**Crystals that contain oxygen: calculated minimum direct gaps**

We calculate the minimum direct gaps of 13 crystals that contain oxygen with PBEsol+U, using Quantum ESPRESSO, and collect the results in the table below. A separate PBE relaxation fixed the crystal structures before this step. Unlike the other columns, the mean atomic mass comes from the chemical formula, not from a calculation.

```
crystal            mean atomic mass (u)  minimum direct gap (eV)
Zr2HfSnO8 (I-42m)                    51                     3.64
Zr2HfTiO8 (Pm)                       45                     3.16
ZrHfSi2N4O2 (P1)                     41                     2.90
KLaTi2O6 (Amm2)                      37                     2.83
Sr2HfTiO6 (Fm-3m)                    50                     2.71
Sr2ZrTiO6 (Fm-3m)                    41                     2.54
HfTiPb2O6 (Fm-3m)                    74                     2.46
TiSnPb2O6 (I4mm)                     68                     2.16
SrTiAl2O6 (R32)                      29                     2.06
SiCO4 (Cmmm)                         17                     1.96
Mg2Zn3O5 (R3m)                       32                     1.65
NaLiIr2O4 (P2/m)                     60                     1.35
GeSn3O8 (Cmmm)                       46                     0.52
```

The minimum direct gap ranges from 0.52 eV for GeSn3O8 up to 3.64 eV for Zr2HfSnO8. The mean atomic mass goes up and down with no clear dependence on the minimum direct gap.